Using VASP 6.6.1 at the r2SCAN level, I obtained the density and mean nearest-neighbour distance of 18 crystals of three elements, as listed below. The mean atomic mass is not a result of my calculations. It follows directly from the formula.

| crystal | structure | density (g/cm³) | mean nearest-neighbour distance (Å) | mean atomic mass (u) |
|---|---|---|---|---|
| YRu3Si2 | P6/mmm | 7.77 | 2.540 | 74.71 |
| WMoSe6 | P4mm | 4.49 | 2.337 | 94.20 |
| MgHfN2 | I4_1/amd | 8.66 | 2.190 | 57.70 |
| Na2Sn2O3 | R-3m | 4.38 | 2.253 | 47.34 |
| Ta3Nb5N8 | P3m1 | 10.71 | 2.227 | 69.96 |
| Cd4Sb2Se | P-6m2 | 5.39 | 2.735 | 110.30 |
| AgAu2Bi | F-43m | 14.35 | 2.989 | 177.70 |
| ZrHf5N6 | P-6m2 | 12.74 | 2.260 | 88.98 |
| SiGe2Pb | I-42d | 6.12 | 2.492 | 95.14 |
| SnPb3S4 | Pm-3m | 6.88 | 2.970 | 108.57 |
| K2AuBi | F-43m | 6.99 | 3.343 | 121.04 |
| Hf3Ti4N7 | Immm | 9.34 | 2.152 | 58.93 |
| LaRh3B2 | P6/mmm | 9.51 | 2.386 | 78.21 |
| HfTi5N6 | C2/m | 7.00 | 2.105 | 41.82 |
| MnSiO3 | R-3 | 4.60 | 1.831 | 26.20 |
| Ca2HgH6 | I4/mmm | 4.65 | 2.083 | 31.87 |
| MgMn4S6 | R-3 | 3.75 | 2.449 | 39.67 |
| Hf3MoN2 | Imm2 | 12.44 | 2.138 | 109.91 |

I find the largest mean nearest-neighbour distance for K2AuBi (3.343 Å) and the smallest for MnSiO3 (1.831 Å). Crystals with a larger mean nearest-neighbour distance mostly have a higher mean atomic mass as well. I note an exception in MgMn4S6 and Hf3MoN2: MgMn4S6 has the larger mean nearest-neighbour distance (2.449 Å, against 2.138 Å for Hf3MoN2), while its mean atomic mass of 39.67 u is lower than the 109.91 u of Hf3MoN2.